**Calculated mean nearest-neighbour distance, ionisation energy, minimum direct gap and electron affinity of films with (10-10) faces**

This table summarizes calculated values of mean nearest-neighbour distance, ionisation energy, minimum direct gap and electron affinity for 9 films with (10-10) faces. Each value comes from PBEsol, as implemented in GPAW 26.7.0.

| crystal | crystal structure | film | mean nearest-neighbour distance (Å) | ionisation energy (eV) | minimum direct gap (eV) | electron affinity (eV) |
|---|---|---|---|---|---|---|
| AlF3(10-10) | R-3c | 4.3 Å | 1.7576 | 9.95 | 6.444 | 3.5 |
| MgZnSe2(10-10) | P6_3mc | 3.5 Å | 2.3950 | 5.98 | 2.491 | 3.5 |
| ZnSe(10-10) | wurtzite | 3.4 Å | 2.3671 | 5.73 | 2.287 | 3.4 |
| CdSe(10-10) | wurtzite | 7.5 Å | 2.5639 | 5.70 | 1.304 | 4.4 |
| ZnBe3Cd2Te3Se3(10-10) | P31m | 12.2 Å | 2.3349 | 5.43 | 1.696 | 3.7 |
| InP(10-10) | wurtzite | 10.8 Å | 2.5037 | 5.15 | 1.029 | 4.1 |
| AlGa3In2As6(10-10) | P31m | 12.3 Å | 2.4748 | 4.99 | 1.013 | 4.0 |
| GaAs(10-10) | wurtzite | 13.9 Å | 2.4384 | 4.90 | 0.826 | 4.1 |
| Pb3SeS2(10-10) | P-3m1 | 3.7 Å | 2.6276 | 4.37 | 0.714 | 3.7 |

- In most cases, a crystal with a larger minimum direct gap than another has a smaller mean nearest-neighbour distance.
- Not every pair follows this pattern. Although CdSe(10-10) has a larger minimum direct gap than GaAs(10-10), 1.304 eV versus 0.826 eV, its mean nearest-neighbour distance of 2.5639 Å is larger than that of GaAs(10-10), which is 2.4384 Å.
- At one end of the range stands Pb3SeS2(10-10), with a mean nearest-neighbour distance of 2.6276 Å, and at the other AlF3(10-10), with 1.7576 Å.